The table below contains 13 films with (001) faces, together with their mean nearest-neighbour distance and surface energy as calculated in MACE 0.3.16 with MACE-MPA-0.

| crystal | crystal structure | film | mean nearest-neighbour distance (Å) | surface energy (J/m²) |
|---|---|---|---|---|
| KSbS2(001) | C2/c | 14.8 Å | 2.639 | 0.1 |
| TiO2(001) | C2/m | 18.8 Å | 1.868 | 0.3 |
| Ba2CuO3(001) | Immm | 12.9 Å | 2.212 | 0.4 |
| LaAs(001) | rock salt | 9.2 Å | 3.048 | 0.6 |
| Sr2AlO4(001) | I4/mmm | 18.7 Å | 2.116 | 0.6 |
| SnO2(001) | Pa-3 | 5.1 Å | 2.019 | 1.3 |
| Ga3Fe(001) | P4_2/mnm | 16.2 Å | 2.385 | 1.3 |
| AlPd8(001) | I4/mmm | 3.9 Å | 2.618 | 1.4 |
| Co3NiSi4(001) | P2_1 | 8.9 Å | 2.320 | 1.5 |
| ZrSi(001) | Cmcm | 13.1 Å | 2.571 | 1.9 |
| AlNiRu(001) | Cmcm | 7.5 Å | 2.518 | 2.1 |
| IrO2(001) | rutile | 4.7 Å | 1.893 | 2.1 |
| MnB(001) | Pnma | 4.1 Å | 1.905 | 2.9 |

Of all crystals listed, LaAs(001) has the largest mean nearest-neighbour distance (3.048 Å), while TiO2(001) has the smallest (1.868 Å). There is no clear tendency linking the mean nearest-neighbour distance to the surface energy here.